Values of surface energy, mean nearest-neighbour distance and minimum direct gap in films that contain hafnium

The surface energy, mean nearest-neighbour distance and minimum direct gap in this table rest on calculations with r2SCAN in VASP and cover 9 films that contain hafnium.

| crystal | crystal structure | film | surface energy (J/m²) | mean nearest-neighbour distance (Å) | minimum direct gap (eV) |
|---|---|---|---|---|---|
| HfSnO4(010) | Pnc2 | 4.9 Å | 2.045 | 1.96 | 2.81 |
| HfO2(010) | Pca2_1 | 5.0 Å | 1.949 | 1.99 | 4.18 |
| MgHf2O5(001) | Cmcm | 15.5 Å | 1.929 | 1.97 | 4.43 |
| HfTiO4(100) | Pmma | 7.8 Å | 0.956 | 1.92 | 3.25 |
| HfTiSe4(010) | P2_1/m | 7.7 Å | 0.434 | 2.46 | 1.09 |
| HfSiO4(100) | P-42_1m | 4.5 Å | 0.388 | 1.68 | 5.84 |
| K4HfCS6(010) | Imm2 | 5.7 Å | 0.280 | 2.38 | 2.26 |
| HfTiS4(010) | Pc | 6.2 Å | 0.250 | 2.35 | 1.52 |
| ZrHfSe4(11-20) | R-3m | 4.9 Å | -0.131 | 2.62 | 0.59 |

Of all entries, HfSiO4(100) has the largest minimum direct gap (5.84 eV) and ZrHfSe4(11-20) the smallest minimum direct gap (0.59 eV). A larger mean nearest-neighbour distance generally goes along with a smaller minimum direct gap in this table, although the trend is not strict. Compared with HfSnO4(010), HfO2(010) has a larger mean nearest-neighbour distance (1.99 Å against 1.96 Å) and still a minimum direct gap that is larger (4.18 eV against 2.81 eV). Averaged over the 5 crystals that contain oxygen, the minimum direct gap is 4.10 eV. The remaining crystals average 1.36 eV.